The table below lists the ionisation energy, band gap and mean nearest-neighbour distance of 11 films with (110) faces, calculated with HSE06 in the unnamed plane-wave code.

<table>
<tr><th>crystal</th><th>crystal structure</th><th>film</th><th>ionisation energy (eV)</th><th>band gap (eV)</th><th>mean nearest-neighbour distance (Å)</th></tr>
<tr><td>GaAlSb2(110)</td><td>I-42d</td><td>17.4 Å</td><td>5.03</td><td>1.16</td><td>2.65</td></tr>
<tr><td>Sr2ZnAsP(110)</td><td>Cmc2_1</td><td>12.2 Å</td><td>2.98</td><td>1.25</td><td>2.64</td></tr>
<tr><td>GaAlAs2(110)</td><td>I-42d</td><td>14.0 Å</td><td>5.57</td><td>1.44</td><td>2.44</td></tr>
<tr><td>HgZnTe2(110)</td><td>I-42d</td><td>6.7 Å</td><td>5.55</td><td>1.94</td><td>2.65</td></tr>
<tr><td>ZnBeTe2(110)</td><td>I-42d</td><td>8.3 Å</td><td>5.80</td><td>2.80</td><td>2.45</td></tr>
<tr><td>MgZnTe2(110)</td><td>I-42d</td><td>15.5 Å</td><td>6.02</td><td>2.89</td><td>2.67</td></tr>
<tr><td>CuBSe2(110)</td><td>I-42d</td><td>3.7 Å</td><td>6.38</td><td>2.94</td><td>2.05</td></tr>
<tr><td>Sr2SnO4(110)</td><td>Cmce</td><td>5.2 Å</td><td>5.33</td><td>3.63</td><td>2.11</td></tr>
<tr><td>Mn2As2O7(110)</td><td>C2/m</td><td>5.2 Å</td><td>7.52</td><td>3.69</td><td>1.75</td></tr>
<tr><td>LaNbO4(110)</td><td>C2/c</td><td>4.9 Å</td><td>7.84</td><td>5.77</td><td>1.91</td></tr>
<tr><td>SrGeF6(110)</td><td>Fm-3m</td><td>11.9 Å</td><td>9.74</td><td>7.06</td><td>1.87</td></tr>
</table>

Of the crystals in the table, MgZnTe2(110) has the largest mean nearest-neighbour distance (2.67 Å) and Mn2As2O7(110) the smallest mean nearest-neighbour distance (1.75 Å). The mean nearest-neighbour distance and the band gap broadly move in opposite directions. A crystal with a larger mean nearest-neighbour distance will usually have a smaller band gap, though not always. The trend does not hold everywhere. Compare MgZnTe2(110) and Sr2ZnAsP(110), with a mean nearest-neighbour distance of 2.67 Å and 2.64 Å respectively. Although MgZnTe2(110) has the larger mean nearest-neighbour distance, its band gap of 2.89 eV is larger than the 1.25 eV found for Sr2ZnAsP(110).